Listed below are 11 films that contain iridium with their density of states near the Fermi level and work function, each worked out in SIESTA with LDA. The atomic positions and cell shapes were relaxed in advance, using PBE.

| crystal | crystal structure | film | DOS within 0.2 eV of the Fermi level (states/eV per atom) | work function (eV) |
|---|---|---|---|---|
| PtIrO4(100) | P-42_1m | 9.1 Å | 0.595 | 6.81 |
| IrO2(100) | rutile | 6.8 Å | 0.824 | 6.41 |
| Cu2Ir(0001) | – | 13 Å, Ir at the surface | 0.777 | 6.07 |
| IrRu(110) | P4/mmm | 9.6 Å | 1.329 | 5.33 |
| Pd2Ir2SiGe(11-20) | P3m1 | 4.1 Å | 0.790 | 5.09 |
| Mn3Ir(0001) | – | 8 Å, Mn at the surface | 1.221 | 5.08 |
| CoIrRu2(100) | I4/mmm | 3.7 Å | 1.989 | 5.07 |
| IrSi(100) | Pnma | 11.1 Å | 0.628 | 5.03 |
| NiPd2IrGe2(001) | P-4m2 | 6.4 Å | 0.705 | 4.91 |
| NiIrSi2(100) | Pmn2_1 | 5.2 Å | 0.438 | 4.84 |
| CoIrSiGe(100) | P2_1 | 9.3 Å | 0.844 | 4.71 |

No crystal here goes above the work function of PtIrO4(100), which is 6.81 eV, or below that of CoIrSiGe(100), which is 4.71 eV. The density of states near the Fermi level does not follow the work function in any obvious way across this set of crystals. Compare Mn3Ir(0001) with CoIrRu2(100): the work function is almost equal, 5.08 eV against 5.07 eV, while the density of states near the Fermi level is 1.221 states/eV per atom against 1.989 states/eV per atom. Taking the 4 crystals that contain silicon on their own, their work function averages 4.92 eV. For the remaining crystals the mean is 5.67 eV.